In this experiment 9 point defects in crystals that contain bismuth were calculated with PBEsol in VASP 6.6.1, and their distance to the site's neighbours and change in volume per atom are set out below.

```json
[
  {"crystal": "BiFeO3", "crystal structure": "R3c", "defect": "Zr-doped, cell of 30 atoms", "mean distance to neighbours (Å)": 2.1331, "change in volume (%)": -1.0},
  {"crystal": "Y2CoAgBi2", "crystal structure": "R3m", "defect": "Hf-doped, cell of 24 atoms", "mean distance to neighbours (Å)": 2.3484, "change in volume (%)": -0.8},
  {"crystal": "TaBiSN2", "crystal structure": "P-6m2", "defect": "25% Pb", "mean distance to neighbours (Å)": 2.3715, "change in volume (%)": 0.3},
  {"crystal": "LaBiO3", "crystal structure": "R3c", "defect": "Pb-doped, cell of 30 atoms", "mean distance to neighbours (Å)": 2.3876, "change in volume (%)": -0.3},
  {"crystal": "ZnSiBiAs", "crystal structure": "R3m", "defect": "Sn-doped, cell of 28 atoms", "mean distance to neighbours (Å)": 2.5670, "change in volume (%)": 1.6},
  {"crystal": "Ba3BiN", "crystal structure": "Pm-3m", "defect": "25% C", "mean distance to neighbours (Å)": 2.8073, "change in volume (%)": 1.0},
  {"crystal": "BaMg2Bi2", "crystal structure": "P-3m1", "defect": "8.33% Sn", "mean distance to neighbours (Å)": 2.8843, "change in volume (%)": -0.3},
  {"crystal": "Mg3Bi", "crystal structure": "Cu3Au type", "defect": "25% Cd", "mean distance to neighbours (Å)": 3.1149, "change in volume (%)": -2.6},
  {"crystal": "Ba4Bi3", "crystal structure": "I-43d", "defect": "Sb-doped, cell of 28 atoms", "mean distance to neighbours (Å)": 3.5916, "change in volume (%)": -0.4}
]
```

Ordering the crystals by distance to the site's neighbours does not bring the change in volume per atom into any recognisable order.